Calculated band gap, mean nearest-neighbour distance and density of crystals that contain potassium

For 8 crystals that contain potassium, the band gap, mean nearest-neighbour distance and density were calculated with r2SCAN in GPAW 26.7.0, and the results are collected in the table.

| crystal | structure | band gap (eV) | mean nearest-neighbour distance (Å) | density (g/cm³) |
|---|---|---|---|---|
| KSnO3 | P4mm | 0.000 | 2.145 | 4.17 |
| CsKAu2 | P4/mmm | 0.206 | 3.577 | 6.67 |
| KHf2InO6 | P4/mmm | 0.450 | 2.185 | 7.44 |
| KMgBi | P4/nmm | 1.019 | 3.219 | 4.49 |
| K4ZnAs2 | R-3m | 1.155 | 2.901 | 2.45 |
| K2SeBr6 | Fm-3m | 1.847 | 2.830 | 3.67 |
| K2CaC2O6 | R-3m | 5.136 | 1.661 | 2.63 |
| K2GeF6 | Fm-3m | 7.260 | 2.048 | 3.26 |

- The highest density in the table belongs to KHf2InO6 (7.44 g/cm³), the lowest to K4ZnAs2 (2.45 g/cm³).
- There is a tendency for the band gap to be smaller where the density is higher.
- KHf2InO6 and KSnO3 go against this tendency. The density of KHf2InO6 is higher (7.44 g/cm³ against 4.17 g/cm³), while its band gap is larger: 0.450 eV against 0.000 eV.